Listed below are the outward shift of the neighbours and maximum shift of a host atom of 19 point defects in crystals that contain iron. All values were calculated with PET-OMat-S using UPET.

```
crystal      crystal structure                                              defect  mean outward shift of neighbours (Å)  max. shift of a host atom (Å)
BiFeO3                     R3c                 Fe-on-Bi antisite, cell of 30 atoms                                -0.213                          0.368
Fe3Ni                    Fm-3m                        Ni vacancy, cell of 31 atoms                                -0.108                          0.108
FePd                 NiAs type                        Pd vacancy, cell of 35 atoms                                -0.040                          0.044
ZrFe2              cubic Laves                 Fe-on-Zr antisite, cell of 24 atoms                                -0.039                          0.141
FePd3               Cu3Au type                 Fe-on-Pd antisite, cell of 32 atoms                                -0.035                          0.050
FeCoNiPt                P4/mmm                        Co vacancy, cell of 31 atoms                                -0.020                          0.067
FeCo2Ni4Pt               P-4m2                 Co-on-Fe antisite, cell of 32 atoms                                -0.009                          0.019
NaFeAs                  P4/nmm                        Na vacancy, cell of 23 atoms                                -0.005                          0.096
MnFeNi                    I4mm                 Ni-on-Mn antisite, cell of 54 atoms                                -0.003                          0.023
MnFe3                   P4/mmm                 Fe-on-Mn antisite, cell of 32 atoms                                 0.003                          0.010
Fe6Ge2B                  P-62m                 Fe-on-Ge antisite, cell of 27 atoms                                 0.010                          0.176
FeSe2                     Pnnm                        Fe vacancy, cell of 23 atoms                                 0.019                          0.044
ScFeGe                   P-62m                        Fe vacancy, cell of 26 atoms                                 0.030                          0.112
FeS2                      Pnnm                        Fe vacancy, cell of 23 atoms                                 0.031                          0.056
Cs2CdFeC6N6              Fm-3m                        Cs vacancy, cell of 31 atoms                                 0.035                          0.097
Fe3Mo                 P6_3/mmc                 Mo-on-Fe antisite, cell of 24 atoms                                 0.060                          0.147
ZrNbFe4                  F-43m                 Nb-on-Fe antisite, cell of 24 atoms                                 0.066                          0.074
Al2Fe3Mo3C2              P-4m2  Mo-on-Fe antisite (10-fold site), cell of 30 atoms                                 0.100                          0.100
FeBO3                     R-3c                         B vacancy, cell of 39 atoms                                 0.120                          0.120
```

No systematic connection between the outward shift of the neighbours and the maximum shift of a host atom can be made out from the values listed.